For 15 crystals that contain ruthenium, the Debye temperature and c-axis product of resistivity and mean free path were calculated with PBEsol, using the unnamed code, and are listed in the table.

| crystal | structure | elastic Debye temperature (K) | c-axis product of resistivity and mean free path (×10⁻¹⁶ Ω m²) |
|---|---|---|---|
| LaRuC | P4/nmm | 269 | 11.8 |
| CuAg2Ru | P3m1 | 310 | 12.4 |
| TaAlRhRu | P4mm | 388 | 8.9 |
| Ta2RuN3 | P-62m | 422 | 9.8 |
| TiAlRu | I4mm | 470 | 14.2 |
| Al2CuRu3 | P-3m1 | 489 | 9.1 |
| Al2CuRu3 | P4/mmm | 489 | 8.5 |
| AlNiRuMo | P4mm | 493 | 17.1 |
| NbAl2Ru3 | P4/mmm | 495 | 12.1 |
| TiAl2Ru3 | P-3m1 | 513 | 11.2 |
| RhRu3 | P-6m2 | 538 | 7.2 |
| Al3Rh2Ru | P4/mmm | 544 | 19.1 |
| Al3NiRhRu | P4mm | 551 | 25.6 |
| Al3Ni2Ru | P4/mmm | 554 | 25.6 |
| Ti2RuC2N | P-3m1 | 688 | 6.9 |

Knowing the c-axis product of resistivity and mean free path of a crystal here says little about its Debye temperature. The mean c-axis product of resistivity and mean free path is 22.8 ×10⁻¹⁶ Ω m² among the 3 crystals that contain nickel and 10.9 ×10⁻¹⁶ Ω m² among those that do not.